**Calculated formation energy, volume per atom and density of states near the Fermi level of crystals of space group Pmmm that contain silicon**

The values below are calculated, not measured. They give the formation energy, volume per atom and density of states near the Fermi level of 9 crystals of space group Pmmm that contain silicon, from r2SCAN runs in the unnamed code.

| crystal | formation energy (eV/atom) | volume per atom (Å³) | DOS within 0.2 eV of the Fermi level (states/eV per atom) |
|---|---|---|---|
| Ta4Si3Ge | -0.1765 | 15.8 | 0.4 |
| Zr3NbSi4 | -0.5049 | 17.9 | 0.4 |
| ZrTiSi2 | -0.5112 | 16.2 | 0.5 |
| HfWSiC | 0.3742 | 14.4 | 0.5 |
| TiPtSi2 | -0.5518 | 14.1 | 0.5 |
| HfTi2MoSi4 | -0.3763 | 15.1 | 0.5 |
| HfTi2NbSi4 | -0.4547 | 15.6 | 0.5 |
| Ti3MoSi4 | -0.4242 | 14.4 | 0.5 |
| TiVSi2 | -0.4203 | 13.5 | 0.6 |

The table shows a trend. When the volume per atom is larger, the density of states near the Fermi level is mostly lower. Compare ZrTiSi2 and Ta4Si3Ge: volume per atom 16.2 Å³ and 15.8 Å³, density of states near the Fermi level 0.5 states/eV per atom and 0.4 states/eV per atom. Here the crystal with the larger volume per atom has the higher density of states near the Fermi level, against the trend. Split the table in two. The 6 crystals that contain titanium have a mean volume per atom of 14.8 Å³. The remaining ones average 16.0 Å³.